The table listed the density and mean nearest-neighbour distance of 7 elemental crystals, calculated with PET-OMat-S in UPET.

| crystal | density (g/cm³) | mean nearest-neighbour distance (Å) |
|---|---|---|
| C (Ia-3) | 3.540 | 1.466 |
| Ga (bcc) | 5.989 | 2.928 |
| In (hcp) | 6.864 | 3.385 |
| Ni (hcp) | 9.013 | 2.476 |
| Pd (P6_3/mmc) | 11.508 | 2.783 |
| W (Cccm) | 18.438 | 2.711 |
| Ir (bcc) | 21.176 | 2.695 |

Of the crystals listed, In had the largest mean nearest-neighbour distance, 3.385 Å, and C had the smallest mean nearest-neighbour distance, 1.466 Å. Sorting the crystals by mean nearest-neighbour distance left their values of density without any clear pattern.